For 11 crystals of four elements, the band gap on the k-point mesh and formation energy were calculated with PBE+U in VASP 6.6.1. The results are listed in the table below. A gap below 0.1 eV counts as zero.

| crystal | gap on the k-point mesh (eV) | formation energy (eV/atom) |
|---|---|---|
| BaFePO5 (C2) | 2.43 | -2.68 |
| Eu6Ir2N6O (R-3) | 0.00 | -1.00 |
| LiCo2SbO4 (P4/nmm) | 1.63 | -1.58 |
| Rb2Ni3PbF12 (R-3m) | 1.17 | -2.49 |
| Ca2GdGaAs3 (Pnma) | 0.00 | -0.98 |
| KNa2Mn2F7 (I4/mmm) | 3.38 | -2.95 |
| Gd2AlNi7P3 (I-4m2) | 0.00 | -0.84 |
| BaMn4Ni3O12 (R-3) | 0.00 | -1.71 |
| MnAlCu2O5 (P6_3/mmc) | 0.00 | -1.80 |
| EuInBiSb (P6/mmm) | 0.00 | -0.39 |
| Ba3NdCoO6 (R-3c) | 2.16 | -2.79 |

Crystals with a larger band gap on the k-point mesh tend to have a lower formation energy. Compare LiCo2SbO4 (band gap on the k-point mesh 1.63 eV, formation energy -1.58 eV/atom) with MnAlCu2O5 (band gap on the k-point mesh 0.00 eV, formation energy -1.80 eV/atom). The band gap on the k-point mesh is larger for LiCo2SbO4, but the formation energy is higher, contrary to the tendency. Averaged over the 3 crystals that contain barium, the formation energy is -2.39 eV/atom, compared with -1.50 eV/atom for the rest. EuInBiSb has the highest formation energy in the table (-0.39 eV/atom). The lowest formation energy is found for KNa2Mn2F7 (-2.95 eV/atom).